**Effective hole mass and bulk modulus in a set of crystals that contain zinc**

This table presents the effective hole mass and bulk modulus of 11 crystals that contain zinc. The values were computed with PBEsol using the unnamed code. The calculations say nothing about whether all of these crystals can be prepared, and some of them have so far existed only on paper.

| crystal | structure | hole mass (mₑ) | bulk modulus (GPa) |
|---|---|---|---|
| Mg2ZnHgTe4 | I-42m | 0.2 | 40.5 |
| ZnBe2CdTe3Se | Cm | 0.3 | 55.4 |
| MgZnGe2As4 | I-4 | 0.1 | 62.1 |
| Zn2AlAgSe4 | I-42m | 0.3 | 63.7 |
| Zn4TeSe2S | I-42m | 0.3 | 63.7 |
| Zn3Cd2SeS4 | I-4m2 | 0.3 | 68.7 |
| Zn2SeS | R3m | 0.3 | 71.2 |
| Mg3Zn2HgO6 | C2 | 0.6 | 121.6 |
| MgZn3Cd2O6 | P31m | 0.4 | 123.2 |
| NaScZn4N4 | P2/m | 0.3 | 131.1 |
| TiZn2GeO6 | R3 | 2.7 | 206.3 |

Among the crystals in the table, TiZn2GeO6 has the highest bulk modulus, at 206.3 GPa, while Mg2ZnHgTe4 has the lowest, at 40.5 GPa. As a rule, those crystals whose bulk modulus is higher also have an effective hole mass that is larger. Not every crystal fits. NaScZn4N4 has a higher bulk modulus than Mg3Zn2HgO6 (131.1 GPa against 121.6 GPa), but a smaller effective hole mass (0.3 mₑ against 0.6 mₑ).